This table collects calculated Fermi velocity and density of states near the Fermi level for 8 crystals of space group R-3m that contain silicon, obtained with PBE in CP2K. The structures were not relaxed with the method used here but with PBEsol. The mean atomic mass is given by the composition and needs no calculation.

| crystal | mean atomic mass (u) | mean Fermi velocity (×10⁵ m/s) | DOS within 0.2 eV of the Fermi level (states/eV per atom) |
|---|---|---|---|
| MoSiN2 | 38.01 | 5.7 | 0.32 |
| BaSi2 | 64.50 | 3.9 | 0.44 |
| HfTaSi2 | 103.90 | 4.9 | 0.52 |
| ZrTaSi2 | 82.09 | 4.4 | 0.57 |
| TiNbSi2 | 49.24 | 3.6 | 0.59 |
| TiTaSi2 | 71.25 | 4.2 | 0.59 |
| ZrMoSi2 | 60.84 | 3.5 | 0.63 |
| TiVSi2 | 38.74 | 2.8 | 0.67 |

The Fermi velocity ranges from 2.8 ×10⁵ m/s for TiVSi2 to 5.7 ×10⁵ m/s for MoSiN2. In general, the density of states near the Fermi level is lower where the Fermi velocity is higher.

ZrTaSi2 and BaSi2 are one exception to this tendency: ZrTaSi2 has the higher Fermi velocity (4.4 ×10⁵ m/s against 3.9 ×10⁵ m/s), yet its density of states near the Fermi level is higher (0.57 states/eV per atom against 0.44 states/eV per atom). For the 3 crystals that contain titanium, the mean Fermi velocity is 3.5 ×10⁵ m/s, against 4.5 ×10⁵ m/s for the rest. The Fermi velocity grows steadily along TiVSi2 2.8 ×10⁵ m/s, TiNbSi2 3.6 ×10⁵ m/s, TiTaSi2 4.2 ×10⁵ m/s, where one element moves down its group.